# Band gaps of crystals of space group C2/m that contain oxygen

This table holds band gaps for 11 crystals of space group C2/m that contain oxygen. The calculations used PBE as implemented in FLEUR. The structures were relaxed beforehand with LDA. The mean atomic mass was not computed. It is taken from each formula.

```
crystal    mean atomic mass (u)  band gap (eV)
La2AlGaO6                  47.1           3.97
Ir3MoO8                    66.7           0.00
AlInCu2O4                  41.6           1.05
Ba4ZrSnO8                  63.4           3.56
Ir3RuO8                    67.1           0.00
Ba4HfSnO8                  69.6           3.51
Hf2SiGeO8                  48.8           1.78
SiGeSn2O8                  38.8           1.88
ZrHf3O8                    62.9           3.95
ZrTi3O8                    30.2           2.03
Lu2AlGaO6                  54.3           3.79
```

The mean atomic mass and the band gap show no clear relation in this table.